Computed density and volume per atom for crystals that contain carbon

Calculations with PBE in VASP supply the density and volume per atom of 12 crystals that contain carbon, which the following table sets side by side. The formula alone fixes the mean atomic mass, so this column is not a computed result.

| crystal | density (g/cm³) | mean atomic mass (u) | volume per atom (Å³) |
|---|---|---|---|
| Os4C (Pm-3m) | 19.6 | 155 | 13.13 |
| Ta3GaC3 (Pm-3m) | 12.3 | 93 | 12.48 |
| Ru3C2 (P-3m1) | 9.7 | 65 | 11.21 |
| Nb3C2 (Pm-3m) | 6.9 | 61 | 14.54 |
| ZrC (I4mm) | 6.5 | 52 | 13.25 |
| Rh2C3 (P-3m1) | 8.0 | 48 | 10.05 |
| Nb3C5 (F-43m) | 5.0 | 42 | 14.10 |
| VCrC2 (P6/mmm) | 3.7 | 32 | 14.38 |
| SiC (P4_12_12) | 3.2 | 20 | 10.46 |
| Si2C3 (P4/mmm) | 2.9 | 18 | 10.60 |
| B5C2 (C2/m) | 2.7 | 11 | 6.90 |
| B3C (Fm-3m) | 2.8 | 11 | 6.48 |

Crystals with a higher mean atomic mass mostly have a higher density as well. Compare Nb3C2 with Rh2C3. The mean atomic mass is higher for Nb3C2, 61 u against 48 u, and still the density of Nb3C2 is lower: 6.9 g/cm³ against 8.0 g/cm³. Although its atoms are heavier, Nb3C2 is less dense than Rh2C3. Density equals mean atomic mass over volume per atom, and each atom of Nb3C2 occupies 14.54 Å³, compared with 10.05 Å³ in Rh2C3. That extra room explains the difference.